# Exercise: density and lattice parameter a across crystals of space group P2/m that contain oxygen

Using UPET 0.3.1 with PET-OMAD-S, density and lattice parameter a were computed for 8 crystals of space group P2/m that contain oxygen, and these values make up the table below. The mean atomic mass is not a calculated result: it follows directly from the formula.

| crystal | mean atomic mass (u) | density (g/cm³) | a (Å) |
|---|---|---|---|
| ScInSeO2 | 54.15 | 5.4 | 4.253 |
| Cu7AgO4 | 51.39 | 6.5 | 4.293 |
| Si3SnO8 | 27.58 | 5.2 | 4.311 |
| Ti3NbO8 | 30.37 | 4.7 | 4.651 |
| NbVMo2O8 | 38.65 | 6.0 | 4.815 |
| AlIn3Cu4O8 | 47.10 | 6.2 | 5.546 |
| TaNbO5 | 50.55 | 4.8 | 5.763 |
| Ca4SnPbO8 | 43.87 | 5.5 | 5.777 |

At the top of the range stands Ca4SnPbO8, with a lattice parameter a of 5.777 Å. At the bottom stands ScInSeO2, with 4.253 Å. For this set, knowing lattice parameter a tells us little about mean atomic mass. For ScInSeO2 the lattice parameter a is 4.253 Å, for Si3SnO8 it is 4.311 Å, nearly equal. Their mean atomic mass, however, is 54.15 u and 27.58 u respectively.